Mean nearest-neighbour distance and maximum atomic spin moment for a set of films that contain nickel

For this exercise we computed the mean nearest-neighbour distance and maximum atomic spin moment of 7 films that contain nickel with PBE, using VASP, and collected the results in the following table.

\begin{tabular}{lrrrr}
\hline
crystal & crystal structure & film & mean nearest-neighbour distance (Å) & max. spin moment of an atom (μB) \\
\hline
CrNi2S2(10-11) & – & 8 Å, Cr at the surface & 2.25 & 3.17 \\
MnNiAs2(11-20) & – & 7 Å, Mn at the surface & 2.42 & 2.58 \\
FeNi4(100) & C2/m & 7.2 Å & 2.44 & 2.81 \\
FeNi3(111) & – & 10 Å, Ni at the surface & 2.47 & 2.98 \\
Ni3Pd(111) & Cu3Au type & 6.3 Å & 2.52 & 0.77 \\
CoNiPt2(110) & Pmmm & 4.4 Å & 2.57 & 2.05 \\
Na2Ni2Au(100) & – & 7 Å, Ni at the surface & 2.64 & 0.76 \\
\hline
\end{tabular}

On the whole, the maximum atomic spin moment falls as the mean nearest-neighbour distance rises: where the mean nearest-neighbour distance is larger, the maximum atomic spin moment is usually smaller. Not every pair follows the trend. Compare FeNi3(111) and MnNiAs2(11-20): the mean nearest-neighbour distance is 2.47 Å for FeNi3(111) and 2.42 Å for MnNiAs2(11-20), while the maximum atomic spin moment is 2.98 μB and 2.58 μB, so here the maximum atomic spin moment is larger for the crystal whose mean nearest-neighbour distance is larger. Of all the crystals here, CrNi2S2(10-11) has the largest maximum atomic spin moment (3.17 μB), while Na2Ni2Au(100) has the smallest (0.76 μB).